I ran PBEsol calculations in the unnamed code on 7 crystals of space group R3c to get their maximum zone-centre phonon frequency without LO shift, minimum optical phonon frequency, mean nearest-neighbour distance and density. The table gives the results.

```json
[
  {"crystal": "NbAgS3", "max. phonon at Γ, no LO shift (cm⁻¹)": 431, "min. optical phonon at Γ (cm⁻¹)": 42, "mean nearest-neighbour distance (Å)": 2.364, "density (g/cm³)": 5.025},
  {"crystal": "TaAgS3", "max. phonon at Γ, no LO shift (cm⁻¹)": 452, "min. optical phonon at Γ (cm⁻¹)": 52, "mean nearest-neighbour distance (Å)": 2.352, "density (g/cm³)": 6.530},
  {"crystal": "VAgS3", "max. phonon at Γ, no LO shift (cm⁻¹)": 419, "min. optical phonon at Γ (cm⁻¹)": 73, "mean nearest-neighbour distance (Å)": 2.250, "density (g/cm³)": 4.747},
  {"crystal": "LaYO3", "max. phonon at Γ, no LO shift (cm⁻¹)": 589, "min. optical phonon at Γ (cm⁻¹)": 122, "mean nearest-neighbour distance (Å)": 2.255, "density (g/cm³)": 5.947},
  {"crystal": "ZnGeO3", "max. phonon at Γ, no LO shift (cm⁻¹)": 714, "min. optical phonon at Γ (cm⁻¹)": 123, "mean nearest-neighbour distance (Å)": 1.899, "density (g/cm³)": 6.466},
  {"crystal": "TiCrO3", "max. phonon at Γ, no LO shift (cm⁻¹)": 584, "min. optical phonon at Γ (cm⁻¹)": 163, "mean nearest-neighbour distance (Å)": 1.959, "density (g/cm³)": 5.070},
  {"crystal": "TiAlO3", "max. phonon at Γ, no LO shift (cm⁻¹)": 654, "min. optical phonon at Γ (cm⁻¹)": 205, "mean nearest-neighbour distance (Å)": 1.898, "density (g/cm³)": 4.311}
]
```

There is a tendency for the mean nearest-neighbour distance to be smaller in crystals whose minimum optical phonon frequency is higher, but it does not hold for every pair. An exception I find is LaYO3, whose minimum optical phonon frequency (122 cm⁻¹) is higher than that of VAgS3 (73 cm⁻¹) while its mean nearest-neighbour distance (2.255 Å) is larger than that of VAgS3 (2.250 Å). In this set the mean nearest-neighbour distance is smallest for TiAlO3 (1.898 Å) and largest for NbAgS3 (2.364 Å). Along VAgS3 2.250 Å, NbAgS3 2.364 Å, TaAgS3 2.352 Å I see no steady trend in the mean nearest-neighbour distance.